# Values of net spin moment per atom and lattice parameter a in crystals of space group P-4m2 that contain cobalt

Below are calculated net spin moment per atom and lattice parameter a for 18 crystals of space group P-4m2 that contain cobalt. The values come from PBE calculations run in VASP.

| crystal | net moment per atom (μB) | a (Å) |
|---|---|---|
| Mn3Co3Pt2 | 1.81 | 3.69 |
| Fe3Co3Pt2 | 1.77 | 3.68 |
| Fe2Co3Pt3 | 1.52 | 3.74 |
| Fe2Co3Ni3 | 1.51 | 3.56 |
| Fe2Co3Pd3 | 1.50 | 3.74 |
| Co3Ni3Ru2 | 1.11 | 3.63 |
| MnCoNi3Pd3 | 1.11 | 3.73 |
| CdCo3O4 | 1.08 | 3.33 |
| FeCo3Pt3Mo | 0.90 | 3.80 |
| Co2NiIrGe2 | 0.48 | 3.68 |
| Co3Pt3Mo2 | 0.35 | 3.79 |
| Li2CrCoP2 | 0.28 | 3.72 |
| Cd2Co3Cu3N2 | 0.22 | 3.90 |
| Li2HfCoP2 | 0.16 | 3.86 |
| La2Ga7Co | 0.00 | 4.29 |
| CdCoTe2 | 0.00 | 4.39 |
| LuYCo8B8 | 0.00 | 4.99 |
| LuYCo8C8 | 0.00 | 4.81 |

Replacing one element by the next one down its group does not shift the net spin moment per atom consistently: Fe2Co3Ni3 1.51 μB, Fe2Co3Pd3 1.50 μB, Fe2Co3Pt3 1.52 μB. Crystals with a larger net spin moment per atom tend to have a smaller lattice parameter a. The trend does not hold for Mn3Co3Pt2 compared with CdCo3O4. With a net spin moment per atom of 1.81 μB against 1.08 μB, Mn3Co3Pt2 still has the larger lattice parameter a, 3.69 Å against 3.33 Å. Of the entries, 5 contain iron. Their mean net spin moment per atom is 1.44 μB, compared with 0.51 μB for the remainder.